Below you'll find 10 crystals of space group P4mm that contain oxygen with their band gap, formation energy and mean nearest-neighbour distance. These are calculated values. The method was r2SCAN, run in the unnamed code.

```
crystal,band gap (eV),formation energy (eV/atom),mean nearest-neighbour distance (Å)
CoAsO3,0.0,-0.784,1.889
YbTiWO6,0.0,-2.952,1.947
W3MoO12,0.5,-2.235,1.810
ZrGeO3,1.7,-2.379,2.048
BaTiO3,2.2,-3.410,2.084
SrTiO3,2.3,-3.459,2.080
CaTiO3,2.6,-3.396,1.976
MgTiO3,3.4,-2.989,1.874
SrHf2PbO6,3.7,-3.176,2.161
SrZrO3,3.9,-3.548,2.182
```

Crystals with a higher formation energy mostly have a smaller mean nearest-neighbour distance. It is a tendency, not a strict rule. Against this, ZrGeO3 has a higher formation energy than MgTiO3 (-2.379 eV/atom against -2.989 eV/atom). Its mean nearest-neighbour distance, 2.048 Å, is larger than that of MgTiO3, 1.874 Å.